Computed distance to the site's neighbours and change in volume per atom of selected point defects in crystals that contain silicon

For 10 point defects in crystals that contain silicon, the table lists distance to the site's neighbours and change in volume per atom as calculated at the PBEsol level in GPAW.

```
crystal   crystal structure                      defect  mean distance to neighbours (Å)  change in volume (%)
TaSiC2                 P3m1   V-doped, cell of 36 atoms                            2.003                   0.3
Si3Ge4Sn               Pmm2   B-doped, cell of 32 atoms                            2.124                  -2.8
Si3Ge                  Cmcm                     8.33% P                            2.386                  -0.9
SiGe7                    Cm   P-doped, cell of 32 atoms                            2.428                   0.8
Si5Ge                    Pm                      10% Ga                            2.429                   1.4
SiGe                  I-4m2                    16.7% As                            2.469                   0.1
Co4Si3Ge                 R3  Ni-doped, cell of 32 atoms                            2.551                   0.2
SiSn                   R-3m                    12.5% Al                            2.555                  -3.2
TiPdSi2              P2_1/m                      25% Nb                            2.647                   0.4
Hf3Si2               P4/mbm                    8.33% Zr                            2.760                   0.2
```

At the top end of distance to the site's neighbours is Hf3Si2 with 8.33% Zr with 2.760 Å. At the bottom end is V-doped TaSiC2 with 2.003 Å. I see no clear relation between distance to the site's neighbours and change in volume per atom in this table.